We calculated the density and mean nearest-neighbour distance of 10 crystals that contain oxygen using LDA+U as implemented in Quantum ESPRESSO 7.5, and the results are collected in the following table. Unlike the other columns, the mean atomic mass was obtained from the formula rather than from the calculations.

```
crystal            structure  mean atomic mass (u)  density (g/cm³)  mean nearest-neighbour distance (Å)
Mg5CdO6                P-6m2                 27.49             3.94                                2.040
CaTiO3      cubic perovskite                 27.19             4.05                                2.068
CaTiO3                  Pnma                 27.19             4.18                                2.013
TiO2                P4_2/mnm                 26.62             4.34                                1.938
VCdO3                   Cmmm                 42.27             4.52                                1.871
BaCaZrTiO6             F-43m                 41.25             5.36                                2.130
SrZrO3      cubic perovskite                 45.37             5.47                                2.219
ZnCdO2                  Cmmm                 52.45             6.19                                1.999
HfTiO4                 I-4m2                 48.39             6.47                                1.969
Ba2TiSiO6              Fm-3m                 44.66             6.51                                2.036
```

In this set of crystals, knowing the mean nearest-neighbour distance gives little indication of the density. Of all entries, SrZrO3 shows the largest mean nearest-neighbour distance, 2.219 Å, and VCdO3 the smallest, 1.871 Å.